Here you find 16 crystals of space group R-3 that contain oxygen with their band gap and net spin moment per atom, each calculated with r2SCAN in VASP.

<table>
<tr><th>crystal</th><th>band gap (eV)</th><th>net moment per atom (μB)</th></tr>
<tr><td>CaMnC2O6</td><td>3.37</td><td>0.500</td></tr>
<tr><td>MnZnC2O6</td><td>3.25</td><td>0.500</td></tr>
<tr><td>TiNiO3</td><td>2.14</td><td>0.400</td></tr>
<tr><td>NaSc2FeO6</td><td>1.35</td><td>0.300</td></tr>
<tr><td>NaLa2FeO6</td><td>1.29</td><td>0.300</td></tr>
<tr><td>LaFe2BiO6</td><td>1.07</td><td>1.000</td></tr>
<tr><td>TiCoO3</td><td>1.04</td><td>0.600</td></tr>
<tr><td>LaMnO3</td><td>0.75</td><td>0.200</td></tr>
<tr><td>TiFeBi2O6</td><td>0.53</td><td>0.400</td></tr>
<tr><td>Mn3MoO6</td><td>0.28</td><td>1.500</td></tr>
<tr><td>MgCuO3</td><td>0.00</td><td>0.200</td></tr>
<tr><td>La2MnGaO6</td><td>0.00</td><td>0.400</td></tr>
<tr><td>La2AlRuO6</td><td>0.00</td><td>0.100</td></tr>
<tr><td>Sc2MnFeO6</td><td>0.00</td><td>0.700</td></tr>
<tr><td>MnFeBi2O6</td><td>0.00</td><td>0.715</td></tr>
<tr><td>VNiO3</td><td>0.00</td><td>0.600</td></tr>
</table>

Mn3MoO6 has the largest net spin moment per atom in the table, 1.500 μB, and La2AlRuO6 has the smallest, 0.100 μB. If you sort by net spin moment per atom, the band gaps come out with no clear pattern.